This entry collects surface energy, density of states near the Fermi level and work function of 10 films that contain palladium, each obtained with PBEsol in VASP.

| crystal | crystal structure | film | surface energy (J/m²) | DOS within 0.2 eV of the Fermi level (states/eV per atom) | work function (eV) |
|---|---|---|---|---|---|
| YNbPd(110) | I4mm | 4.6 Å | 1.34 | 1.125 | 3.08 |
| Zr2Pd(100) | I4/mmm | 6.6 Å | 2.07 | 1.049 | 3.48 |
| LiPd2Ge(110) | Heusler | 4.2 Å | 0.98 | 0.421 | 4.07 |
| NbPdSi(001) | Pnma | 3.7 Å | 2.36 | 0.733 | 4.28 |
| NiPd2RuGe2(100) | P4/nmm | 5.5 Å | 1.59 | 0.599 | 4.65 |
| Fe3CoNiPd(010) | Amm2 | 3.6 Å | 2.42 | 1.097 | 4.70 |
| CoPdSi2(100) | P2_1 | 13.8 Å | 1.12 | 0.474 | 4.74 |
| PdSe2(001) | Pa-3 | 9.4 Å | 0.35 | 0.410 | 4.82 |
| Fe3NiPdPt(010) | Amm2 | 5.5 Å | 2.43 | 0.934 | 4.86 |
| AuPd(110) | P4/mmm | 6.0 Å | 1.65 | 1.106 | 5.46 |

The work function of AuPd(110), 5.46 eV, is the largest work function listed, while that of YNbPd(110), 3.08 eV, is the smallest work function. The surface energy and the work function show no clear relation in this table.